**Elastic constant C44, formation energy, elastic constant C11 and elastic constant C12 of crystals that contain tantalum**

The table below lists the elastic constant C44, formation energy, elastic constant C11 and elastic constant C12 of 16 crystals that contain tantalum, all calculated with PET-OMat-S in UPET 0.3.1.

<table>
<tr><th>crystal</th><th>C44 (GPa)</th><th>formation energy (eV/atom)</th><th>C11 (GPa)</th><th>C12 (GPa)</th></tr>
<tr><td>TaNiGe2 (I4/mmm)</td><td>17</td><td>0.06</td><td>149</td><td>169</td></tr>
<tr><td>Ta8Cr (I4/mmm)</td><td>35</td><td>0.02</td><td>254</td><td>155</td></tr>
<tr><td>Ta3V8W (R3m)</td><td>59</td><td>-0.12</td><td>275</td><td>159</td></tr>
<tr><td>Ta2GaFe3 (P6_3/mmc)</td><td>66</td><td>-0.27</td><td>355</td><td>132</td></tr>
<tr><td>Ti2Ta2NiIr5 (P4mm)</td><td>69</td><td>-0.54</td><td>189</td><td>299</td></tr>
<tr><td>Ti3TaC4 (P-43m)</td><td>70</td><td>-0.22</td><td>218</td><td>142</td></tr>
<tr><td>Ti2TaRu3 (P4/mmm)</td><td>87</td><td>-0.61</td><td>346</td><td>135</td></tr>
<tr><td>ScTaFe3Pt3 (P-4m2)</td><td>89</td><td>-0.52</td><td>177</td><td>117</td></tr>
<tr><td>CaMgTa2N4 (I-4m2)</td><td>101</td><td>-1.07</td><td>474</td><td>108</td></tr>
<tr><td>TaAl4Co (R-3m)</td><td>102</td><td>0.03</td><td>77</td><td>111</td></tr>
<tr><td>Hf2TaSi2 (P4/mbm)</td><td>123</td><td>-0.80</td><td>324</td><td>100</td></tr>
<tr><td>TaWC2 (P4/mmm)</td><td>125</td><td>-0.17</td><td>547</td><td>287</td></tr>
<tr><td>Hf5TaSi2C4 (P-3m1)</td><td>132</td><td>-0.86</td><td>330</td><td>106</td></tr>
<tr><td>Ta2W3CN4 (P3m1)</td><td>153</td><td>-0.57</td><td>617</td><td>206</td></tr>
<tr><td>Ta4CN2 (I-4m2)</td><td>156</td><td>-0.86</td><td>666</td><td>112</td></tr>
<tr><td>ZrHfTaN3 (P-3m1)</td><td>169</td><td>-1.53</td><td>411</td><td>176</td></tr>
</table>

There is a rough inverse trend. A higher formation energy usually comes with a lower elastic constant C44. TaAl4Co and Ta2GaFe3 go against this. TaAl4Co has the higher formation energy of the two (0.03 eV/atom against -0.27 eV/atom), yet its elastic constant C44 is higher: 102 GPa against 66 GPa. A further exception: TaWC2 has a higher formation energy than Ti2TaRu3 (-0.17 eV/atom and -0.61 eV/atom), and still its elastic constant C44 of 125 GPa is higher than the 87 GPa of Ti2TaRu3.